Using PET-OMat-S+D3(BJ) as implemented in UPET, we computed the surface energy and mean nearest-neighbour distance of 9 films with (110) faces, and the table shows them side by side.

\begin{tabular}{lrrrr}
\hline
crystal & crystal structure & film & surface energy (J/m²) & mean nearest-neighbour distance (Å) \\
\hline
RbBr(110) & CsCl type & 11.5 Å & 0.26 & 3.545 \\
KCl(110) & rock salt & 13.3 Å & 0.37 & 3.087 \\
CdSe(110) & zinc blende & 4.4 Å & 0.39 & 2.594 \\
CdSiBi2(110) & I-42d & 9.2 Å & 0.43 & 2.735 \\
InSb(110) & zinc blende & 14.1 Å & 0.53 & 2.834 \\
ZnS(110) & zinc blende & 5.7 Å & 0.72 & 2.284 \\
SiO2(110) & I-4 & 6.2 Å & 1.70 & 1.589 \\
MgSiN2(110) & I-42d & 4.9 Å & 2.50 & 1.771 \\
LuN(110) & rock salt & 10.1 Å & 2.89 & 2.219 \\
\hline
\end{tabular}

Where the surface energy is higher, the mean nearest-neighbour distance is usually smaller. One pair that goes against it is InSb(110) and CdSe(110). Although InSb(110) has the higher surface energy, 0.53 J/m² compared with 0.39 J/m², its mean nearest-neighbour distance of 2.834 Å is larger than the 2.594 Å of CdSe(110). Comparing LuN(110) with SiO2(110) gives one more exception. The higher surface energy belongs to LuN(110), at 2.89 J/m² against 1.70 J/m², but its mean nearest-neighbour distance of 2.219 Å is still larger than the 1.589 Å of SiO2(110). Of all the crystals listed, LuN(110) has the highest surface energy (2.89 J/m²) and RbBr(110) the lowest surface energy (0.26 J/m²).